# Data on crystals of space group Cm: shear modulus, Poisson's ratio, volume per atom and longitudinal speed of sound

Each of the 10 crystals of space group Cm below appears with its shear modulus, Poisson's ratio, volume per atom and longitudinal speed of sound, computed with PET-OMat-S in UPET 0.3.1.

| crystal | shear modulus (GPa) | Poisson's ratio | volume per atom (Å³) | longitudinal speed of sound (km/s) |
|---|---|---|---|---|
| Al3InSb3As | 26.1 | 0.27 | 29.809 | 4.35 |
| Ge3Sn2Te4Se | 16.4 | 0.26 | 29.565 | 2.95 |
| Ga3In2As3P2 | 34.8 | 0.25 | 24.736 | 4.65 |
| BaSrCd4Si4 | 19.4 | 0.33 | 23.981 | 3.74 |
| Al5InAs5P | 37.8 | 0.26 | 23.948 | 5.54 |
| CuAu2Sn3 | 25.0 | 0.35 | 22.396 | 3.28 |
| WSiGe | 136.4 | 0.21 | 14.542 | 5.85 |
| Hf5P2CN2 | 102.9 | 0.26 | 14.451 | 5.25 |
| ScAlIn2N4 | 60.6 | 0.31 | 14.240 | 6.46 |
| Si4SnC5 | 152.9 | 0.18 | 11.495 | 9.61 |

For volume per atom, the extremes are Al3InSb3As with 29.809 Å³ and Si4SnC5 with 11.495 Å³. Where the shear modulus is higher, the volume per atom is in most cases smaller. For Al3InSb3As and BaSrCd4Si4, the tendency is reversed. Although Al3InSb3As has the higher shear modulus (26.1 GPa against 19.4 GPa), its volume per atom of 29.809 Å³ is larger than that of BaSrCd4Si4, 23.981 Å³. Averaged over the 3 crystals that contain arsenic, the volume per atom is 26.164 Å³, compared with 18.667 Å³ for the rest.